Calculated elastic constant C12, formation energy and volume per atom of crystals of space group R3m

Listed here are elastic constant C12, formation energy and volume per atom for 16 crystals of space group R3m. They were obtained from calculations with UPET at the PET-OMAD-S level.

| crystal | C12 (GPa) | formation energy (eV/atom) | volume per atom (Å³) |
|---|---|---|---|
| HfTi3WC5 | 136 | −0.7639 | 10.39 |
| HfTaVC2 | 99 | −0.6149 | 12.25 |
| TaVSiC | 137 | −0.5016 | 12.51 |
| Li2Cu | 43 | 0.0520 | 13.79 |
| TaNbSiC | 140 | −0.5080 | 13.82 |
| Nb3WMo3 | 158 | 0.3315 | 16.75 |
| VGe2Sb | 53 | 0.1504 | 19.06 |
| In5As3N2 | 50 | 0.0934 | 22.72 |
| ZnCd3SeS3 | 46 | −0.6464 | 24.04 |
| CdSiSbP | 75 | 0.2155 | 24.97 |
| Cd2SnPb2Se5 | 36 | −0.4829 | 25.44 |
| Zn5Te3Se2 | 36 | −0.4861 | 25.74 |
| Cd4SnTe4Se | 34 | −0.3050 | 26.68 |
| Al5Sb4P | 35 | −0.1614 | 27.23 |
| CdPbSbP | 48 | 0.2321 | 31.43 |
| CdHg4Te4Se | 34 | −0.1879 | 33.39 |

Splitting the table by whether the crystals contain carbon gives mean elastic constants C12 of 128 GPa for those 4 crystals and 54 GPa for the others. In general, the volume per atom is smaller where the elastic constant C12 is higher. The relation is a tendency, not a rule. A counterexample is CdSiSbP against Li2Cu: its elastic constant C12 is higher (75 GPa against 43 GPa), but its volume per atom of 24.97 Å³ is larger than the 13.79 Å³ of Li2Cu.